# Table of net spin moment per atom and band gap for crystals of space group C2/m that contain oxygen

This page collects the net spin moment per atom and band gap of 12 crystals of space group C2/m that contain oxygen, as calculated with r2SCAN in the unnamed plane-wave code.

| crystal | net moment per atom (μB) | band gap (eV) |
|---|---|---|
| V3IrO8 | 0.17 | 0.0 |
| Sr4MnCuO6 | 0.33 | 0.0 |
| VO2 | 0.33 | 0.0 |
| Hf2TiNbO8 | 0.08 | 0.2 |
| Ba3IrO6 | 0.30 | 0.5 |
| NaNiO2 | 0.00 | 0.5 |
| Li2V2MnFeO8 | 0.64 | 0.6 |
| Mn2As2O7 | 0.91 | 1.1 |
| Ba2CuP2O8 | 0.08 | 1.4 |
| Co2As2O7 | 0.55 | 1.5 |
| CrAgO2 | 0.00 | 1.7 |
| NaCrO2 | 0.00 | 2.7 |

The mean band gap is 0.2 eV for the 3 crystals that contain vanadium and 1.1 eV for all the others. We see no consistent pattern between the band gap and the net spin moment per atom among these entries.

Some of these crystals exist only on paper, and calculations like these do not show which of them can be made.